In the table below are the change in volume per atom and distance to the site's neighbours of 10 point defects in crystals that contain nitrogen. These values were not taken from elsewhere but calculated by us with PET-OMat-S+D3(BJ) in UPET.

```
crystal    crystal structure                                                             defect  change in volume (%)  mean distance to neighbours (Å)
Ge3N4                 P6_3/m                                         Si-doped, cell of 28 atoms                 −1.49                             1.75
Si3N4                  I-43d                                                           4.17% Al                  0.81                             1.85
Zn2GeSnN4                 Pc                                         Ga-doped, cell of 32 atoms                  0.35                             1.94
NaYZnN2                 I4mm                                         Au-doped, cell of 25 atoms                  0.12                             2.02
MgGeN2                Pna2_1                                         In-doped, cell of 32 atoms                  3.00                             2.12
InN                 wurtzite                  5.56% C, −1.5% biaxial strain in the (0001) plane                  0.13                             2.14
Si3Ge3N8                  Pm                                         Ce-doped, cell of 28 atoms                  6.07                             2.15
MgGa2GeN4               Pmm2  Bi-doped, +2% biaxial strain in the (001) plane, cell of 32 atoms                  2.66                             2.20
AlGaIn2N4               P3m1                                         Pb-doped, cell of 48 atoms                  0.98                             2.22
TaNO                  P2_1/c                                         Se-doped, cell of 24 atoms                  6.41                             2.43
```

Of all the entries, Se-doped TaNO shows the largest change in volume per atom, namely 6.41 %, and Si-doped Ge3N4 the smallest, namely −1.49 %. There is a general tendency for the change in volume per atom to be larger where the distance to the site's neighbours is larger, even if not every crystal follows it. This tendency does not hold everywhere. Au-doped NaYZnN2 has a larger distance to the site's neighbours than Si3N4 with 4.17% Al (2.02 Å against 1.85 Å), yet its change in volume per atom of 0.12 % is smaller than the 0.81 % of Si3N4 with 4.17% Al. A further exception appears in the comparison of Pb-doped AlGaIn2N4 with In-doped MgGeN2, where the larger distance to the site's neighbours belongs to Pb-doped AlGaIn2N4 (2.22 Å as opposed to 2.12 Å) even though the change in volume per atom of Pb-doped AlGaIn2N4, 0.98 %, is smaller than that of In-doped MgGeN2, 3.00 %. The change in volume per atom of InN with 5.56% C and of Ce-doped Si3Ge3N8 differs clearly (0.13 % and 6.07 %) even though their distance to the site's neighbours is nearly identical (2.14 Å and 2.15 Å).